The mean nearest-neighbour distance, effective hole mass and minimum direct gap of 11 crystals that contain oxygen were computed with LDA in SIESTA. The table collects the results.

```
crystal,structure,mean nearest-neighbour distance (Å),hole mass (mₑ),minimum direct gap (eV)
Hf2SiSnO8,I-4m2,1.83,3.2,3.443
MgZr4ZnO10,Amm2,2.01,3.2,4.345
PtIClO8,R3,1.70,2.4,0.413
Li2SiO3,Cmc2_1,1.71,2.2,5.788
Rb3TaNb2O9,Cm,2.10,1.8,2.192
BSbO4,I4_1/amd,1.58,1.8,1.146
ZnSnO3,R32,2.02,1.6,1.273
Li2MgO2,P-3m1,1.94,1.2,5.280
SrCaTi2O6,Amm2,2.01,1.2,2.319
Ca2TaBiO6,I4/m,2.09,0.5,2.460
Cu2O,Pn-3m,1.81,0.3,0.650
```

Across the table, the effective hole mass does not predict the minimum direct gap in any clear way. The minimum direct gap is largest for Li2SiO3 and smallest for PtIClO8.